## Table of minimum direct gap, formation energy and mean nearest-neighbour distance for crystals of space group P-3m1 that contain bismuth

I calculated the minimum direct gap, formation energy and mean nearest-neighbour distance of 9 crystals of space group P-3m1 that contain bismuth with LDA, using SIESTA 5.4.2, and the table lists the results.

| crystal | minimum direct gap (eV) | formation energy (eV/atom) | mean nearest-neighbour distance (Å) |
|---|---|---|---|
| Sr2CaBi2 | 0.209 | -0.9600 | 3.2840 |
| GeBi4Te7 | 0.345 | -0.2060 | 3.0495 |
| GeBi2Sb2Te7 | 0.179 | -0.1650 | 3.0350 |
| Pb2Bi2Se5 | 0.214 | -0.4818 | 2.9554 |
| Ge2Bi2Se5 | 0.165 | -0.3400 | 2.8281 |
| GaAg2BiO4 | 1.595 | -1.1122 | 2.0801 |
| GaAu2BiO4 | 1.044 | -1.0301 | 2.0672 |
| GaCu2BiO4 | 1.401 | -1.1678 | 1.9024 |
| Li2GaBiO4 | 2.274 | -1.7482 | 1.8805 |

Where one crystal has a larger minimum direct gap than another, its formation energy is usually lower. The formation energy of GeBi4Te7 is higher than that of Sr2CaBi2 (-0.2060 eV/atom against -0.9600 eV/atom), even though GeBi4Te7 has the larger minimum direct gap (0.345 eV against 0.209 eV). The highest formation energy in the table belongs to GeBi2Sb2Te7 (-0.1650 eV/atom), the lowest to Li2GaBiO4 (-1.7482 eV/atom).